Films that contain gallium, calculated electron affinity, mean nearest-neighbour distance and band gap

In the table below, 11 films that contain gallium are listed together with their electron affinity, mean nearest-neighbour distance and band gap, which were calculated with PBEsol using VASP 6.6.1.

| crystal | crystal structure | film | electron affinity (eV) | mean nearest-neighbour distance (Å) | band gap (eV) |
|---|---|---|---|---|---|
| Sc2GaN3(001) | I4/mmm | 6.6 Å | 2.6 | 2.099 | 0.870 |
| AlGaO3(0001) | R-3 | 13.3 Å | 2.9 | 1.863 | 3.748 |
| Ga4InAs2P3(010) | Cm | 4.0 Å | 3.7 | 2.337 | 1.648 |
| Ga2InP3(11-20) | P3m1 | 3.9 Å | 3.8 | 2.323 | 1.774 |
| AlGa3As2P2(010) | Cm | 3.9 Å | 3.8 | 2.324 | 1.714 |
| Ga4Sb3As(010) | Cm | 4.3 Å | 3.9 | 2.513 | 1.024 |
| GaAlP2(100) | Pmn2_1 | 7.7 Å | 3.9 | 2.321 | 1.804 |
| Al2GaInN4(010) | Cm | 6.5 Å | 4.0 | 1.876 | 1.614 |
| Ga2InSbP2(11-20) | P3m1 | 8.1 Å | 4.1 | 2.442 | 0.806 |
| AlGa3O6(100) | – | 12 Å, Al at the surface | 4.2 | 1.856 | 2.547 |
| Ga3As2P(010) | Imm2 | 5.9 Å | 4.9 | 2.392 | 0.251 |

- The mean nearest-neighbour distance ranges from 1.856 Å for AlGa3O6(100) to 2.513 Å for Ga4Sb3As(010).
- As a rule, the crystals with the larger band gap are those with the smaller mean nearest-neighbour distance.
- An exception is found in Ga4InAs2P3(010) and Sc2GaN3(001): Ga4InAs2P3(010) has the larger band gap of the two (1.648 eV against 0.870 eV), yet its mean nearest-neighbour distance is larger than that of Sc2GaN3(001) (2.337 Å against 2.099 Å).
- The tendency is also not followed by Ga2InP3(11-20) and Al2GaInN4(010). For Ga2InP3(11-20), the band gap (1.774 eV) is larger than for Al2GaInN4(010) (1.614 eV), but the mean nearest-neighbour distance (2.323 Å) is larger than for Al2GaInN4(010) (1.876 Å).